### The density, density of states near the Fermi level and volume per atom of crystals that contain lead as calculated

The density, density of states near the Fermi level and volume per atom shown in the table for 15 crystals that contain lead are not measured but computed, using PBE as implemented in VASP 6.6.1.

```
crystal	structure	density (g/cm³)	DOS within 0.2 eV of the Fermi level (states/eV per atom)	volume per atom (Å³)
FePbO2	P4/mmm	8.5	0.575	14.329
TiAg2PbO4	I-4m2	7.7	0.242	14.357
Ge4PbC3	P3m1	6.6	0.212	16.839
Zn3Ni3Pb2	Pmm2	9.5	0.574	17.231
LiPbN	P4_2/mmc	7.3	0.241	17.329
Mo3Ge2PbC2	Cmm2	7.3	0.683	18.954
Li4Mg2SnPb	R-3m	4.4	0.231	19.187
Al2GePbC	P3m1	6.0	0.235	19.277
Li4InAuPb2	R-3m	8.0	0.320	19.505
Al4Pb	R-3m	5.1	0.433	20.609
Zn2SnPb	Pm	8.2	0.403	23.131
ZrPbSbN	P3m1	7.4	0.449	24.279
Si3Ge5Pb2	R3m	5.5	0.142	26.122
LaAgPbSb	P4/nmm	8.7	0.608	27.560
BaSr3Pb4	Cm	6.6	0.459	38.710
```

The volume per atom does not appear to follow the density in any clear way for these crystals. For any crystal, the density equals the mean atomic mass over the volume per atom, and a factor of 1.6605 converts the ratio of u to Å³ into g/cm³. BaSr3Pb4 stands out with a volume per atom of 38.710 Å³, the largest in the table, while the volume per atom of FePbO2, at 14.329 Å³, is the smallest. Calculations like these leave open whether every crystal listed here can be made. Some of them exist only on paper.